### Data on work function, mean nearest-neighbour distance and density of states near the Fermi level for films with (11-20) faces

We report the calculated work function, mean nearest-neighbour distance and density of states near the Fermi level of 9 films with (11-20) faces. All values come from r2SCAN runs in the unnamed code.

```
crystal          crystal structure    film  work function (eV)  mean nearest-neighbour distance (Å)  DOS within 0.2 eV of the Fermi level (states/eV per atom)
V6Mo(11-20)                    R-3   5.6 Å                4.21                                 2.45                                                       1.47
LaCo2Ge(11-20)                R-3m   8.1 Å                3.38                                 2.43                                                       1.05
HfVN2(11-20)                 P-6m2   5.9 Å                3.82                                 1.99                                                       0.61
LaTiAl4(11-20)              P6/mmm   8.9 Å                3.99                                 2.74                                                       0.58
CoNiAs2(11-20)               P-3m1   7.2 Å                5.15                                 2.30                                                       0.56
SiSn2Pb(11-20)                 R3m   6.7 Å                4.77                                 2.72                                                       0.52
SnGeSiC(11-20)                 R3m   5.7 Å                4.96                                 2.05                                                       0.42
ZrHfNbN3(11-20)               P3m1   9.5 Å                3.12                                 2.13                                                       0.39
CuAuSn2(11-20)               P-6m2  10.8 Å                4.40                                 2.62                                                       0.37
```

The data give no clear link between the work function and the mean nearest-neighbour distance. With 2.74 Å, LaTiAl4(11-20) shows the largest mean nearest-neighbour distance. HfVN2(11-20) shows the smallest, with 1.99 Å.